This table covers formation energy and volume per atom for 9 crystals that contain indium. The numbers come from calculations. They were run in UPET 0.3.1 with PET-MAD-S 1.6. The mean atomic mass is not a calculated result. It follows from the formula.

| crystal | structure | formation energy (eV/atom) | volume per atom (Å³) | mean atomic mass (u) |
|---|---|---|---|---|
| In2Pb | antifluorite | 0.1000 | 33.03 | 145.6 |
| In7Bi | P-6m2 | 0.0347 | 27.10 | 126.6 |
| In3BN4 | P-43m | -0.1048 | 12.41 | 51.4 |
| Ga3InSb4 | P-43m | -0.2217 | 30.44 | 101.4 |
| AlGaIn2Sb4 | P-4m2 | -0.2276 | 32.03 | 101.7 |
| InTe | I4/mcm | -0.3972 | 33.16 | 121.2 |
| AlIn3Te4 | Cmcm | -0.4430 | 32.99 | 110.2 |
| Al6GaInAs2P6 | Cm | -0.6227 | 21.67 | 42.6 |
| In2H2Cl3F | Fmmm | -0.9530 | 21.88 | 44.6 |

The volume per atom and the mean atomic mass tend to rise together. A larger volume per atom usually comes with a higher mean atomic mass. Some crystals may not follow. An exception is AlGaIn2Sb4 compared with In7Bi. Its volume per atom is larger: 32.03 Å³ versus 27.10 Å³. Its mean atomic mass is lower: 101.7 u versus 126.6 u. InTe has the largest volume per atom in the table, at 33.16 Å³. In3BN4 has the smallest, at 12.41 Å³. A calculated result says nothing about synthesis. Some of these crystals have only been predicted.